**Distance to the site's neighbours, change in volume per atom, substitution energy and maximum gap near the Fermi level of point defects in crystals that contain tungsten, as calculated**

For 13 point defects in crystals that contain tungsten we calculated the distance to the site's neighbours, change in volume per atom, substitution energy and maximum gap near the Fermi level with rev-vdW-DF2 in Quantum ESPRESSO, and the table collects the results.

| crystal | crystal structure | defect | mean distance to neighbours (Å) | change in volume (%) | substitution energy (eV) | max. gap near the Fermi level (eV) |
|---|---|---|---|---|---|---|
| WTe2 | P6_3/mmc | S-doped, cell of 24 atoms | 2.429 | -1.7 | -1.20 | 0.67 |
| WMoS4 | P-6m2 | Nb-doped, +1.6% biaxial strain in the (0001) plane, cell of 24 atoms | 2.453 | -1.0 | -0.84 | 0.34 |
| W2TeS3 | P3m1 | As-doped, cell of 24 atoms | 2.554 | -0.2 | 1.76 | 0.34 |
| WMoTeS3 | P3m1 | As-doped, cell of 24 atoms | 2.562 | -0.2 | 1.55 | 0.28 |
| W4Te7Se | Pm | Mo-doped, cell of 24 atoms | 2.689 | 0.0 | -0.57 | 0.71 |
| WMoTe2Se2 | P-6m2 | Nb-doped, cell of 24 atoms | 2.603 | 0.1 | -1.26 | 0.41 |
| WMo2Se2S4 | P3m1 | Br-doped, cell of 36 atoms | 2.634 | 0.2 | 1.03 | 0.25 |
| WMoTe3Se | P3m1 | Nb-doped, cell of 24 atoms | 2.688 | 0.4 | -1.03 | 0.39 |
| WMoTe3S | P3m1 | Cl-doped, cell of 24 atoms | 2.571 | 0.6 | 1.17 | 0.38 |
| WMoSeS3 | R3m | Br-doped, −1.5% biaxial strain in the (0001) plane, cell of 24 atoms | 2.655 | 0.7 | 1.14 | 0.56 |
| W2Se3S | P3m1 | I-doped, cell of 24 atoms | 2.780 | 1.1 | 1.75 | 0.66 |
| W3MoSe8 | P-6m2 | Sb-doped, cell of 36 atoms | 2.748 | 2.7 | 2.18 | 0.74 |
| WMoSe4 | P-6m2 | In-doped, cell of 24 atoms | 2.674 | 3.2 | 4.30 | 0.38 |

The distance to the site's neighbours is largest for I-doped W2Se3S (2.780 Å) and smallest for S-doped WTe2 (2.429 Å). If you sort by distance to the site's neighbours, the change in volume per atom tends to climb along with it. It is a tendency, not a strict rule.

One pair that breaks the pattern is Mo-doped W4Te7Se and Cl-doped WMoTe3S. The distance to the site's neighbours of Mo-doped W4Te7Se is 2.689 Å and that of Cl-doped WMoTe3S is 2.571 Å, yet the change in volume per atom of Mo-doped W4Te7Se, 0.0 %, is smaller than the 0.6 % of Cl-doped WMoTe3S. The same thing happens with Nb-doped WMoTe3Se and Br-doped WMoSeS3. Nb-doped WMoTe3Se has a larger distance to the site's neighbours than Br-doped WMoSeS3 (2.688 Å versus 2.655 Å), and still its change in volume per atom is smaller, 0.4 % compared with 0.7 %. If we split the table, the 8 crystals that contain selenium average 2.684 Å in distance to the site's neighbours, and the others average 2.514 Å. For Nb-doped WMoTe3Se and In-doped WMoSe4 the distance to the site's neighbours is almost equal, 2.688 Å versus 2.674 Å. The change in volume per atom is not: 0.4 % versus 3.2 %.

The defects are neutral, and their energies are for atoms exchanged with the pure elements.